Below are 9 crystals that contain oxygen with their effective hole mass and band gap, as calculated using VASP with HSE06.

| crystal | structure | hole mass (mₑ) | band gap (eV) |
|---|---|---|---|
| LaCuO2 | R-3m | 3.0 | 3.9 |
| HfCd4SiO8 | P2/m | 2.4 | 2.7 |
| GeO2 | P4_12_12 | 2.8 | 5.5 |
| MgNbVO6 | Cm | 2.0 | 4.1 |
| BaCaScNbO6 | R3 | 3.0 | 4.8 |
| CdSnO3 | R3c | 2.2 | 2.5 |
| Na2BiSbO4 | C2 | 1.3 | 2.2 |
| ZrHf2TiO8 | C2/m | 2.1 | 4.2 |
| LiScO2 | R-3m | 1.1 | 5.3 |

Of all entries, GeO2 has the largest band gap at 5.5 eV, while Na2BiSbO4 has the smallest at 2.2 eV. No clear relation between effective hole mass and band gap shows up in this table. As a caveat, a calculation of this type cannot confirm that all of these crystals can be made. Some are known only on paper.